**Crystals that contain oxygen: net spin moment per atom, band gap and mean nearest-neighbour distance**

This entry gives net spin moment per atom, band gap and mean nearest-neighbour distance for 7 crystals that contain oxygen. The values come from r2SCAN calculations in GPAW.

| crystal | structure | net moment per atom (μB) | band gap (eV) | mean nearest-neighbour distance (Å) |
|---|---|---|---|---|
| MnFe2O4 | spinel | 0.714 | 0.0 | 1.9933 |
| MoO2 | rutile | 0.667 | 0.0 | 1.9954 |
| HfVO4 | P4/mmm | 0.167 | 0.0 | 2.1059 |
| V2Mn2O7 | C2/m | 0.909 | 0.5 | 1.7912 |
| KLaRu2O6 | Imm2 | 0.400 | 0.0 | 2.0769 |
| Cu2SiO4 | I-42m | 0.286 | 0.4 | 1.7334 |
| MnO | rock salt | 2.500 | 0.0 | 2.2387 |

The largest mean nearest-neighbour distance is that of MnO, at 2.2387 Å. The smallest mean nearest-neighbour distance is that of Cu2SiO4, at 1.7334 Å. A larger band gap mostly goes with a smaller mean nearest-neighbour distance in this table. Compare V2Mn2O7 with Cu2SiO4. V2Mn2O7 has the larger band gap (0.5 eV against 0.4 eV), but its mean nearest-neighbour distance is larger (1.7912 Å against 1.7334 Å).